Computed transverse speed of sound, density, elastic constant C44 and maximum zone-centre phonon frequency without LO shift of crystals that contain hafnium

For 12 crystals that contain hafnium, the transverse speed of sound, density, elastic constant C44 and maximum zone-centre phonon frequency without LO shift listed in the table are results of calculations carried out with MACE at the MACE-MPA-0 level.

| crystal | transverse speed of sound (km/s) | density (g/cm³) | C44 (GPa) | max. phonon at Γ, no LO shift (cm⁻¹) |
|---|---|---|---|---|
| Hf2NbSiC4 (P3m1) | 2.256 | 7.6 | 36 | 555.15 |
| Hf2Al3Ir (R-3m) | 2.810 | 10.3 | 94 | 389.89 |
| HfCrN2 (P-3m1) | 2.890 | 10.0 | 56 | 434.44 |
| Hf2Nb3VN6 (P3m1) | 3.056 | 9.8 | 132 | 512.88 |
| ZrHfSiB (P4/mmm) | 3.116 | 7.6 | 38 | 406.47 |
| HfCr2WN4 (P3m1) | 3.126 | 11.1 | 93 | 535.65 |
| HfO2 (fluorite) | 3.221 | 10.7 | 60 | 574.97 |
| KHf2AlO6 (Fm-3m) | 3.293 | 6.1 | 43 | 844.10 |
| RbHf2AlO6 (P4/mmm) | 3.591 | 6.4 | 54 | 754.12 |
| HfTiCN (P3m1) | 3.745 | 9.4 | 93 | 629.45 |
| Hf3MoC4 (Pm-3m) | 4.202 | 11.8 | 187 | 598.94 |
| Zr3Hf2C5 (R-3m) | 4.666 | 8.8 | 195 | 662.86 |

The highest maximum zone-centre phonon frequency without LO shift in the set belongs to KHf2AlO6 (844.10 cm⁻¹), and the lowest to Hf2Al3Ir (389.89 cm⁻¹). In most of these crystals a higher transverse speed of sound is matched by a higher maximum zone-centre phonon frequency without LO shift, although this holds as a tendency rather than a rule.

One pair that goes against it is ZrHfSiB and Hf2NbSiC4. Although ZrHfSiB has the higher transverse speed of sound, 3.116 km/s compared with 2.256 km/s, its maximum zone-centre phonon frequency without LO shift of 406.47 cm⁻¹ is lower than the 555.15 cm⁻¹ of Hf2NbSiC4. Another case runs against the tendency. Although the transverse speed of sound of Hf3MoC4 (4.202 km/s) is higher than that of KHf2AlO6 (3.293 km/s), its maximum zone-centre phonon frequency without LO shift, at 598.94 cm⁻¹, is lower than the 844.10 cm⁻¹ found for KHf2AlO6. A mean maximum zone-centre phonon frequency without LO shift of 724.40 cm⁻¹ is found for the 3 crystals that contain oxygen, whereas the others reach an average of 525.08 cm⁻¹.